The defect formation energy and density of states near the Fermi level of point defects in crystals that contain silicon

Here are 9 point defects in crystals that contain silicon, each with its defect formation energy and density of states near the Fermi level as calculated by PBEsol. The calculations were run in GPAW 26.7.0.

```
crystal    crystal structure                                             defect  defect formation energy (eV)  DOS within 0.4 eV of the Fermi level (states/eV per atom)
ZrTiSi4                 F222                Ti-on-Zr antisite, cell of 36 atoms                        −0.067                                                      0.357
TiCoNiSi6               P3m1                Ni-on-Co antisite, cell of 36 atoms                         0.311                                                      0.273
CoNi3Si8               Pm-3m                Ni-on-Si antisite, cell of 24 atoms                         0.536                                                      0.316
CoNiSi4                 Pmmn                   H interstitial, cell of 25 atoms                         0.918                                                      0.157
Ti3NbSi4                Pmmm  Si-on-Ti antisite (site 2 of 3), cell of 32 atoms                         1.228                                                      0.569
Si2Ge3Sn                P3m1                       Sn vacancy, cell of 23 atoms                         1.786                                                      0.257
TiWSi4                  F222                       Ti vacancy, cell of 35 atoms                         3.132                                                      0.318
ZrTiSi2               Pmc2_1                       Ti vacancy, cell of 31 atoms                         3.600                                                      0.442
TaWSi4                  Cmmm                        W vacancy, cell of 35 atoms                         4.510                                                      0.337
```

Among these crystals, no consistent link between the density of states near the Fermi level and the defect formation energy stands out. Compare the Ni-on-Si antisite in CoNi3Si8 and the Ti vacancy in TiWSi4. Their density of states near the Fermi level hardly differs, at 0.316 states/eV per atom and 0.318 states/eV per atom, while their defect formation energy is clearly apart, at 0.536 eV and 3.132 eV.